**Crystals that contain germanium: formation energy and mean nearest-neighbour distance**

For 11 crystals that contain germanium, the formation energy and mean nearest-neighbour distance were calculated with MACE-MPA-0, using MACE 0.3.16, and the results are collected in the following table. Unlike the other columns, the mean atomic mass is not calculated but taken from the formula.

```
crystal           structure  mean atomic mass (u)  formation energy (eV/atom)  mean nearest-neighbour distance (Å)
SiGeCO6                  P2                 23.19                      -1.815                               1.5077
TiTaGe2                Pmm2                 93.52                      -0.287                               2.6951
HfGe3                I4/mmm                 99.09                      -0.192                               2.7365
NbReGe4                C2/m                 94.94                      -0.095                               2.7157
Ti3CoNi2Si2Ge            Pm                 49.86                      -0.748                               2.4255
Ba2CaGe4PbO12        I4/mmm                 50.22                      -2.037                               2.1030
WSiGe                  Cmcm                 94.85                      -0.131                               2.6162
Mg2Ge          antifluorite                 40.41                      -0.271                               2.7656
SiGeO4                   Cm                 27.45                      -2.371                               1.6605
Si3Ge3N8                P-6                 29.59                      -0.637                               1.7723
SiGe2PbS5                Cm                 60.09                      -0.265                               2.3859
```

On the whole, the crystals with the higher formation energy are also those with the higher mean atomic mass. Not every pair follows this pattern. For Si3Ge3N8 the formation energy is -0.637 eV/atom and for Ba2CaGe4PbO12 it is -2.037 eV/atom, so Si3Ge3N8 has the higher formation energy, yet the mean atomic mass of Si3Ge3N8, 29.59 u, is lower than the 50.22 u of Ba2CaGe4PbO12. The 3 crystals that contain oxygen have a mean formation energy of -2.074 eV/atom, while the others have one of -0.328 eV/atom. The formation energy ranges from -2.371 eV/atom for SiGeO4 to -0.095 eV/atom for NbReGe4.